### Crystals that contain lithium: band gaps

Using PBE+D3 in GPAW, we calculated the band gaps of 14 crystals that contain lithium, and the results are listed below. The geometries come from an earlier relaxation with PBE. The mean atomic mass is not a calculated result. It follows directly from the formula. As is typical for PBE+D3, the calculated band gaps tend to be smaller than measured values.

| crystal | structure | band gap (eV) | mean atomic mass (u) |
|---|---|---|---|
| LiAgB2C2 | P-3m1 | 0.000 | 26.74 |
| Li3SbTe4 | Pmm2 | 0.000 | 81.62 |
| LiAu2 | CdI2 type | 0.000 | 133.63 |
| Li3Hg | Fm-3m | 0.000 | 55.35 |
| LiAg2 | CdI2 type | 0.000 | 74.23 |
| LiCu2 | CdI2 type | 0.000 | 44.68 |
| Cs2LiBi | Cmcm | 0.558 | 120.44 |
| Cs4LiAgBi2 | Amm2 | 0.622 | 133.05 |
| Li3SbTe4 | I-42m | 0.713 | 81.62 |
| LiAg3Cl4 | P-43m | 1.945 | 59.04 |
| KLi2AuO2 | I4mm | 2.701 | 46.99 |
| Cs2LiLaI6 | Fm-3m | 3.015 | 117.31 |
| Cs2LiLaBr6 | Fm-3m | 3.844 | 89.11 |
| Cs2LiLaCl6 | Fm-3m | 4.587 | 62.44 |

For these crystals, mean atomic mass and band gap do not follow each other in any clear way. Splitting the table, the 3 entries that contain lanthanum come out at a mean band gap of 3.815 eV, compared with 0.594 eV for the remainder.